The table below lists the mean nearest-neighbour distance and density of 9 crystals that contain iridium, calculated with PBEsol in VASP 6.6.1. The mean atomic mass in the table is not a calculated result but follows directly from the chemical formula.

\begin{tabular}{lrrrr}
\hline
crystal & structure & mean nearest-neighbour distance (Å) & mean atomic mass (u) & density (g/cm³) \\
\hline
TiIr3O8 & Cmmm & 1.96 & 62.7 & 9.818 \\
CrIrBi2O6 & P4mm & 2.05 & 75.8 & 10.276 \\
CoNi5Ir2Si8 & Pm & 2.29 & 60.1 & 8.037 \\
NiPd2IrSi4 & Pm & 2.37 & 72.0 & 8.666 \\
Ir7Si2Ge2 & P3m1 & 2.44 & 140.6 & 15.599 \\
Ti7IrSi8 & Pm & 2.47 & 47.0 & 5.444 \\
Al8Cu3Ir & C2 & 2.49 & 49.9 & 5.608 \\
CeGa2Ir2 & I4/mmm & 2.61 & 132.8 & 12.456 \\
HfTiIr4 & F-43m & 2.71 & 165.9 & 17.257 \\
\hline
\end{tabular}

For most pairs of crystals, the one with the higher density also has the higher mean atomic mass. The trend does not hold for TiIr3O8 and NiPd2IrSi4. Although the density of TiIr3O8 is higher, at 9.818 g/cm³ compared with 8.666 g/cm³, its mean atomic mass is lower: 62.7 u against 72.0 u.

Although its atoms are heavier, NiPd2IrSi4 is the less dense of the two, because they take up more room: 13.80 Å³ per atom against 10.61 Å³ for TiIr3O8. Among these crystals, HfTiIr4 has the highest density, at 17.257 g/cm³, and Ti7IrSi8 the lowest, at 5.444 g/cm³.

Not all of these crystals are necessarily accessible in practice. The calculations do not address this, and some exist only on paper.